**Calculated gap between filled and empty levels and substitution energy for gallium-doped crystals that contain antimony**

The table below lists the gap between filled and empty levels and substitution energy of 6 gallium-doped crystals that contain antimony, all of which I calculated with PBEsol in the unnamed code.

| crystal | crystal structure | defect | gap between filled and empty levels (eV) | substitution energy (eV) |
|---|---|---|---|---|
| Al3In3SbAs3P2 | P31m | Ga-doped, cell of 36 atoms | 0.7 | 0.3 |
| Al2In5Sb3As4 | R3m | Ga-doped, cell of 42 atoms | 0.0 | 0.2 |
| Al8SbAs7 | C2 | Ga-doped, cell of 32 atoms | 1.2 | 0.2 |
| Al5In2Sb6As | Cm | Ga-doped, cell of 28 atoms | 0.5 | 0.0 |
| Al6InSb7 | R3m | Ga-doped, cell of 56 atoms | 0.9 | −0.2 |
| CuSbS2 | Pnma | Ga-doped, cell of 32 atoms | 0.6 | −0.4 |

Of the crystals listed, Ga-doped Al8SbAs7 has the largest gap between filled and empty levels, 1.2 eV, and Ga-doped Al2In5Sb3As4 the smallest, 0.0 eV. In this table the gap between filled and empty levels and the substitution energy show no clear relation.

All defects here are neutral. Their energies refer to atoms exchanged with the pure elements.